## Minimum direct gap and effective electron mass of crystals of two elements

The table lists minimum direct gap and effective electron mass for 10 crystals of two elements, all calculated with GLLB-SC in GPAW 26.7.0. The crystal structures were relaxed beforehand with another method, PBE.

```
crystal,structure,minimum direct gap (eV),electron mass (mₑ)
PbSe,rock salt,1.102,0.2
ZnS,P6_3mc,3.473,0.2
Al4C3,R-3m,3.337,0.4
WO3,P6/mmm,2.746,0.4
Al2O3,R-3c,9.238,0.4
GeO2,Pnma,5.202,0.4
GeO2,P3_221,6.049,0.5
Y2O3,R-3c,8.261,0.5
LiCl,NiAs type,10.284,0.5
ZrO2,Pnma,7.477,0.9
```

A tendency is clear: where the effective electron mass is larger, the minimum direct gap is mostly larger too. GeO2 (P3_221) runs against this: its effective electron mass is larger than that of Al2O3 (0.5 mₑ against 0.4 mₑ), yet its minimum direct gap, 6.049 eV, is smaller than the 9.238 eV of Al2O3. Of the crystals in the table, LiCl has the largest minimum direct gap, 10.284 eV, and PbSe the smallest minimum direct gap, 1.102 eV.